Surface energy, mean nearest-neighbour distance, electron affinity and band gap of films that contain tin from calculation

This table holds calculated values, not measured ones: the surface energy, mean nearest-neighbour distance, electron affinity and band gap of 12 films that contain tin, obtained with r2SCAN in VASP.

<table>
<tr><th>crystal</th><th>crystal structure</th><th>film</th><th>surface energy (J/m²)</th><th>mean nearest-neighbour distance (Å)</th><th>electron affinity (eV)</th><th>band gap (eV)</th></tr>
<tr><td>Cs2SnI6(111)</td><td>Fm-3m</td><td>13.3 Å</td><td>0.1</td><td>3.15</td><td>5.204</td><td>0.72</td></tr>
<tr><td>Sn2Pb3S5(010)</td><td>C2/m</td><td>11.7 Å</td><td>0.1</td><td>2.63</td><td>2.990</td><td>1.51</td></tr>
<tr><td>SnPb4Te3S2(11-20)</td><td>R-3m</td><td>4.4 Å</td><td>0.2</td><td>2.85</td><td>3.384</td><td>1.53</td></tr>
<tr><td>SnPb4Te5(11-20)</td><td>R-3m</td><td>9.1 Å</td><td>0.3</td><td>3.04</td><td>3.767</td><td>1.03</td></tr>
<tr><td>Ge4SnTe4Se(11-20)</td><td>R3m</td><td>8.4 Å</td><td>0.3</td><td>2.73</td><td>4.060</td><td>0.89</td></tr>
<tr><td>CdSnAs2(11-20)</td><td>R-3m</td><td>4.0 Å</td><td>0.3</td><td>2.53</td><td>3.898</td><td>1.49</td></tr>
<tr><td>Ge2SnTe2Se(11-20)</td><td>P3m1</td><td>6.3 Å</td><td>0.4</td><td>2.64</td><td>4.253</td><td>0.82</td></tr>
<tr><td>ZrSnS4(110)</td><td>Imma</td><td>7.7 Å</td><td>0.4</td><td>2.44</td><td>5.249</td><td>1.18</td></tr>
<tr><td>SnS2(110)</td><td>I-42d</td><td>7.8 Å</td><td>0.6</td><td>2.34</td><td>4.747</td><td>2.03</td></tr>
<tr><td>CdSnP2(110)</td><td>I-42d</td><td>8.3 Å</td><td>0.7</td><td>2.50</td><td>4.323</td><td>1.15</td></tr>
<tr><td>GeSnO4(010)</td><td>Cmmm</td><td>13.3 Å</td><td>1.3</td><td>1.93</td><td>6.175</td><td>1.57</td></tr>
<tr><td>HfSnO4(110)</td><td>I4_1md</td><td>7.2 Å</td><td>1.5</td><td>2.00</td><td>5.142</td><td>2.92</td></tr>
</table>

Of all the crystals here, HfSnO4(110) has the largest band gap (2.92 eV), while Cs2SnI6(111) has the smallest (0.72 eV). Crystals with a larger mean nearest-neighbour distance mostly have a smaller band gap. The tendency does not hold for SnPb4Te3S2(11-20) and CdSnP2(110). The mean nearest-neighbour distance of SnPb4Te3S2(11-20) is 2.85 Å and that of CdSnP2(110) is 2.50 Å, but the band gap of SnPb4Te3S2(11-20), 1.53 eV, is larger than the 1.15 eV of CdSnP2(110). The same kind of exception occurs with Sn2Pb3S5(010) and ZrSnS4(110). Although Sn2Pb3S5(010) has a larger mean nearest-neighbour distance (2.63 Å, versus 2.44 Å for ZrSnS4(110)), its band gap is larger, namely 1.51 eV versus 1.18 eV.